This table gives calculated values of the Fermi velocity and mean nearest-neighbour distance for 16 crystals that contain niobium. The calculations used LDA and were carried out in SIESTA.

| crystal | structure | mean Fermi velocity (×10⁵ m/s) | mean nearest-neighbour distance (Å) |
|---|---|---|---|
| NbW | Cmmm | 8.1 | 2.76 |
| NbGeSnC | R3m | 6.7 | 2.25 |
| NbMoN2 | P-3m1 | 6.3 | 2.17 |
| TiNbC2 | R-3m | 6.2 | 2.17 |
| Nb3W | Fm-3m | 6.2 | 2.79 |
| NbB | Cmcm | 6.0 | 2.13 |
| NbCu | R-3m | 5.5 | 2.70 |
| NbS | NiAs type | 5.3 | 2.49 |
| NbSe2 | CdI2 type | 5.1 | 2.59 |
| LiNb | CsCl type | 5.0 | 2.66 |
| TiNbMo2 | C2/m | 4.8 | 2.69 |
| NbNi | R-3m | 4.5 | 2.66 |
| NbTe2 | CdI2 type | 4.4 | 2.78 |
| TiNbSi2 | P4/mmm | 3.9 | 2.52 |
| ZrNbC | R3m | 3.8 | 2.20 |
| NbGa3 | I4/mmm | 3.6 | 2.65 |

- The mean nearest-neighbour distance ranges from 2.13 Å for NbB to 2.79 Å for Nb3W.
- The Fermi velocity does not follow the mean nearest-neighbour distance in any recognizable way across the crystals listed.
- For NbW the mean nearest-neighbour distance is 2.76 Å and for NbTe2 it is 2.78 Å, almost the same value, while the Fermi velocity amounts to 8.1 ×10⁵ m/s for the former and 4.4 ×10⁵ m/s for the latter.